We collect here the band gap, electron affinity and ionisation energy of 7 films that contain lead. Each value was computed with RPBE using VASP 6.6.1. The geometries used here come from an earlier relaxation with PBEsol.

| crystal | crystal structure | film | band gap (eV) | electron affinity (eV) | ionisation energy (eV) |
|---|---|---|---|---|---|
| Pb6SeS5(010) | C2/m | 18.9 Å | 0.162 | 3.844 | 4.0 |
| Pb5Se4S(110) | I4/mmm | 12.1 Å | 0.998 | 3.246 | 4.2 |
| SnPb2Se3(11-20) | P-3m1 | 8.5 Å | 0.809 | 3.493 | 4.3 |
| Pb5Te2Se2S(11-20) | R3m | 8.8 Å | 1.076 | 3.530 | 4.6 |
| CdPbSe2(11-20) | R-3m | 8.3 Å | 1.133 | 3.580 | 4.7 |
| PbF2(010) | Pnma | 5.8 Å | 4.389 | 1.558 | 5.9 |
| PbCl2(110) | fluorite | 9.8 Å | 3.636 | 2.973 | 6.6 |

The ionisation energy ranges from 4.0 eV for Pb6SeS5(010) to 6.6 eV for PbCl2(110). Where the band gap is larger, the ionisation energy is usually higher as well.

Pb5Se4S(110) runs against this tendency when compared with SnPb2Se3(11-20). Its band gap is larger, with 0.998 eV as opposed to 0.809 eV. Its ionisation energy, however, is lower, with 4.2 eV as opposed to 4.3 eV. A mean ionisation energy of 4.3 eV is found for the 3 crystals that contain sulfur. The other crystals give a mean of 5.4 eV.